This table collects the calculated formation energy and net spin moment per atom of 12 crystals of space group Cm. VASP 6.6.1 serves for all calculations, which use PBE+U.

```
crystal      formation energy (eV/atom)  net moment per atom (μB)
RbTi3FeO8                        -2.999                     0.000
Mn3BPO7                          -2.510                     0.000
Rb6Fe2O5                         -1.442                     0.000
Gd2CuGe2O8                       -2.676                     0.000
MnZn3InO6                        -1.874                     0.000
Mn3Cr8FeO16                      -2.291                     0.036
Fe2Co3RuO8                       -1.439                     0.071
Nb2VNiO8                         -2.584                     0.083
Ni7BiO12                         -0.998                     0.350
Cs4FeSbO5                        -1.659                     0.455
SrLa2Co2O7                       -2.683                     0.500
Fe11CuO17                        -1.567                     0.517
```

Gd2CuGe2O8 and SrLa2Co2O7 show that a similar formation energy (-2.676 eV/atom, -2.683 eV/atom) does not imply a similar net spin moment per atom (0.000 μB, 0.500 μB). Across the table, the formation energy gives no clear indication of the net spin moment per atom. We split the table into the 3 crystals that contain manganese and the others. Their mean net spin moment per atom is 0.012 μB and 0.220 μB, respectively.

Such calculations cannot tell whether each crystal is accessible in practice. Some of the structures exist only on paper.